Listed are 10 films with (100) faces that contain oxygen with their band gap and electron affinity, all calculated with PBE as implemented in SIESTA. The crystal structures were relaxed beforehand with PBEsol.

```
crystal,crystal structure,film,band gap (eV),electron affinity (eV)
SrHfO3(100),I4/mcm,8.6 Å,3.86,1.764
KLaHf2O6(100),I-42m,11.4 Å,3.83,1.855
Sc2O3(100),C2/m,5.6 Å,3.84,2.333
ZrO2(100),P4_2/nmc,7.2 Å,3.39,2.337
Sr2ZrTiO6(100),I4/m,11.2 Å,3.02,2.780
HfO2(100),Pca2_1,7.8 Å,4.10,2.940
ZrHfO4(100),P2_1,10.1 Å,3.38,3.533
YNbO4(100),P2_1,10.2 Å,2.79,3.782
GaInO3(100),C2/m,6.4 Å,1.99,4.696
SiGeO4(100),Pmn2_1,5.6 Å,2.71,5.232
```

The band gaps span 1.99 eV (GaInO3(100)) to 4.10 eV (HfO2(100)). A larger electron affinity generally goes with a smaller band gap across these crystals. HfO2(100) and KLaHf2O6(100) go against this tendency: HfO2(100) has the larger electron affinity (2.940 eV against 1.855 eV), yet its band gap is larger (4.10 eV against 3.83 eV). For the 4 crystals that contain hafnium, the mean band gap comes to 3.79 eV, while the other crystals give 2.96 eV.